Table of band gaps for crystals of space group R-3m

For 10 crystals of space group R-3m, we calculated the band gaps with HSEsol, using VASP. The results are collected in the table below. We used structures that had previously been relaxed with r2SCAN. The mean atomic mass listed alongside is simply derived from each formula.

| crystal | mean atomic mass (u) | band gap (eV) |
|---|---|---|
| CsIrS2 | 97.3 | 0.0 |
| NaCrSe2 | 58.2 | 1.3 |
| Ba2SrNb2O8 | 52.0 | 5.9 |
| Hg6Sb3As | 164.4 | 0.0 |
| Cu6Sb3As | 82.1 | 0.0 |
| La4Hf3TiO14 | 62.0 | 5.0 |
| Cd6Sb3As | 111.5 | 0.0 |
| Zn2AlIn3O8 | 45.0 | 3.2 |
| TiSn3Se8 | 86.3 | 0.5 |
| In | 114.8 | 0.0 |

The band gap and the mean atomic mass largely run against each other here: a larger band gap usually comes with a lower mean atomic mass. One exception is given by Ba2SrNb2O8 and Zn2AlIn3O8: the band gap is larger for Ba2SrNb2O8 (5.9 eV) than for Zn2AlIn3O8 (3.2 eV), while the mean atomic mass is higher for Ba2SrNb2O8 (52.0 u) than for Zn2AlIn3O8 (45.0 u). The 3 crystals that contain oxygen have a mean band gap of 4.7 eV, compared with 0.3 eV for the rest.